# Density and volume per atom for a set of crystals of two elements

Below are the density and volume per atom of 8 crystals of two elements. The values come from BP86+D3(BJ) calculations done in GPAW 26.7.0, not from measurement. Unlike the other columns, the mean atomic mass is simply worked out from the formula.

| crystal | density (g/cm³) | volume per atom (Å³) | mean atomic mass (u) |
|---|---|---|---|
| CoO (zinc blende) | 6.02 | 10.34 | 37 |
| GaN (wurtzite) | 5.96 | 11.67 | 42 |
| ZnS (wurtzite) | 4.33 | 18.68 | 49 |
| MoS2 (P6_3/mmc) | 5.49 | 16.15 | 53 |
| TiSe2 (CdI2 type) | 6.00 | 18.97 | 69 |
| GaAs (wurtzite) | 5.40 | 22.24 | 72 |
| HfS2 (CdI2 type) | 6.71 | 20.01 | 81 |
| SbAs (R3m) | 6.88 | 23.73 | 98 |

The largest volume per atom belongs to SbAs, at 23.73 Å³. The smallest belongs to CoO, at 10.34 Å³. The mean atomic mass and the volume per atom broadly follow each other in this table: where one is higher, the other is mostly larger. Against the tendency, the volume per atom of MoS2 is smaller than that of ZnS (16.15 Å³ against 18.68 Å³), even though MoS2 has the higher mean atomic mass (53 u against 49 u).